## Crystals of three elements and their calculated net spin moment per atom outside the frozen 4f shells, volume per atom and formation energy

For 8 crystals of three elements, the net spin moment per atom outside the frozen 4f shells, volume per atom and formation energy listed here were obtained from calculations with PBE, carried out in VASP 6.6.1.

| crystal | net moment per atom, without frozen 4f (μB) | volume per atom (Å³) | formation energy (eV/atom) |
|---|---|---|---|
| SmMg2Co9 (P6_3/mmc) | 1.1 | 13.7 | -0.048 |
| Tb2Mn3Ge5 (Ibam) | 0.1 | 17.1 | -0.430 |
| Ho2In3Ni (P6_3/mmc) | 0.0 | 22.4 | -0.333 |
| NdGa8Fe4 (I4/mmm) | 0.5 | 15.1 | -0.272 |
| La4ErV5 (P4/mmm) | 0.0 | 25.3 | 0.412 |
| HoGaNi (Pnma) | 0.0 | 17.8 | -0.650 |
| NdMn2P2 (C2) | 0.4 | 16.6 | -0.812 |
| Dy6Zn4Ni13 (Im-3m) | 0.0 | 15.5 | -0.464 |

In general, a larger volume per atom is accompanied by a smaller net spin moment per atom outside the frozen 4f shells, though the relation is not strict. The tendency does not hold for Tb2Mn3Ge5 and Dy6Zn4Ni13. With a volume per atom of 17.1 Å³, Tb2Mn3Ge5 lies above Dy6Zn4Ni13 at 15.5 Å³, yet the net spin moment per atom outside the frozen 4f shells of Tb2Mn3Ge5 is larger, with 0.1 μB against 0.0 μB.